Summary of Poisson's ratio and bulk modulus across crystals that contain zirconium

Below are 8 crystals that contain zirconium with their Poisson's ratio and bulk modulus. All values were calculated with SevenNet-0 in SevenNet.

```
crystal    structure  Poisson's ratio  bulk modulus (GPa)
ZrAu7Pt         Imm2           0.4576               135.1
ZrNiSn         P-62m           0.4075               124.5
ZrNbCrN3        Imm2           0.3940               281.5
ZrHfW2N4       P-3m1           0.3819               384.8
Zr3MoN4        P-6m2           0.3526               240.4
Mg2ZrTiO6     P4/mmm           0.3484               174.8
Sr2ZrNbO6       C2/m           0.3324               149.9
BaZrAl2O6     P4/mmm           0.2948               199.7
```

ZrHfW2N4 has the highest bulk modulus in the table, at 384.8 GPa, and ZrNiSn the lowest, at 124.5 GPa. The bulk modulus does not follow the Poisson's ratio in any clear way in this set. Split the table into the 3 crystals that contain nitrogen and the rest, and the mean bulk modulus is 302.2 GPa in the first group and 156.8 GPa in the second.

Whether all of these crystals can be made is not something calculations like these can settle. Some of them exist only on paper.